Calculations with LDA in SIESTA 5.4.2 give the formation energy and mean nearest-neighbour distance of the 9 crystals that contain cobalt shown in the table.

| crystal | structure | formation energy (eV/atom) | mean nearest-neighbour distance (Å) |
|---|---|---|---|
| In4CoAg6Au | Cm | 0.0111 | 2.789 |
| CoNiPt2 | Cmmm | -0.0481 | 2.580 |
| LiGa2Co | Heusler | -0.3556 | 2.483 |
| HfBe2Co | Heusler | -0.2150 | 2.426 |
| CoIr2Si6 | Immm | -0.5444 | 2.329 |
| TiCo2RuSi8 | P4/mmm | -0.4344 | 2.326 |
| CoNiRuSi6 | Imm2 | -0.4645 | 2.309 |
| Co2Ni2RuSi10 | R3m | -0.5050 | 2.291 |
| Co2Ni3Si10 | Immm | -0.5541 | 2.287 |

The mean nearest-neighbour distance and the formation energy tend to rise together: where the mean nearest-neighbour distance is larger, the formation energy is usually higher too. Compare CoIr2Si6 and CoNiRuSi6: the mean nearest-neighbour distance is 2.329 Å for CoIr2Si6 and 2.309 Å for CoNiRuSi6, so CoIr2Si6 has the larger mean nearest-neighbour distance. Its formation energy, however, is lower: -0.5444 eV/atom against -0.4645 eV/atom. Split the table into the 5 crystals that contain silicon and the rest. The mean formation energy is -0.5005 eV/atom for the first group and -0.1519 eV/atom for the second. The highest formation energy in the table belongs to In4CoAg6Au, with 0.0111 eV/atom. The lowest belongs to Co2Ni3Si10, with -0.5541 eV/atom.